## Results for crystals of space group Cmc2_1: volume per atom and density

Below you will find volume per atom and density of 12 crystals of space group Cmc2_1. The numbers come from PBE calculations run in the unnamed code. The average atomic mass needs no calculation of this kind, since the formula fixes it.

| crystal | volume per atom (Å³) | density (g/cm³) | mean atomic mass (u) |
|---|---|---|---|
| C | 5.7 | 3.5 | 12.0 |
| SiO2 | 8.3 | 4.0 | 20.0 |
| ScAl2N3 | 11.7 | 3.3 | 23.5 |
| Mg2GeN3 | 12.5 | 3.6 | 27.2 |
| YAl2N3 | 12.7 | 4.0 | 30.8 |
| MgGe2N3 | 12.7 | 4.6 | 35.3 |
| Zn2SnO3 | 14.2 | 5.8 | 49.6 |
| ScB2P3 | 15.0 | 2.9 | 26.6 |
| B2As3 | 15.8 | 5.2 | 49.3 |
| BeCd2S3 | 21.4 | 4.3 | 55.0 |
| Al3BSb2 | 23.4 | 4.0 | 55.9 |
| ZnCd2SeS2 | 25.1 | 4.8 | 72.2 |

In most cases a higher mean atomic mass goes along with a larger volume per atom. The trend breaks for MgGe2N3 and ScB2P3. With 35.3 u against 26.6 u, the mean atomic mass of MgGe2N3 is higher, while its volume per atom of 12.7 Å³ is smaller than the 15.0 Å³ of ScB2P3. Volumes from PBE are usually slightly larger than measured ones, and densities slightly lower as a result.